**Table of crystals that contain molybdenum with elastic constant C33, Poisson's ratio and Young's modulus**

The table lists elastic constant C33, Poisson's ratio and Young's modulus for 8 crystals that contain molybdenum. We compute all values with SevenNet-l3i5 in SevenNet.

```
crystal	structure	C33 (GPa)	Poisson's ratio	Young's modulus (GPa)
SrCaMo2O8	I-4	96	0.3136	73.68
Nb3AlPtMo3	R3	284	0.3464	190.09
AgMo	WC type	285	0.4047	99.05
Ti3Al2Mo3C4	P3m1	292	0.3161	209.01
ZrNb2Co7Mo3	R3m	349	0.3658	182.62
TiMoN	P3m1	473	0.3559	238.32
ReMoO6	P4/mmm	520	0.2833	274.98
VMoN2	P3m1	691	0.3202	328.65
```

We see a general tendency for a higher elastic constant C33 to go with a higher Young's modulus. Compare AgMo with Nb3AlPtMo3: the elastic constant C33 of AgMo is higher (285 GPa against 284 GPa), and still its Young's modulus is lower, at 99.05 GPa against 190.09 GPa. Among these crystals, VMoN2 shows the highest Young's modulus (328.65 GPa), while SrCaMo2O8 shows the lowest (73.68 GPa).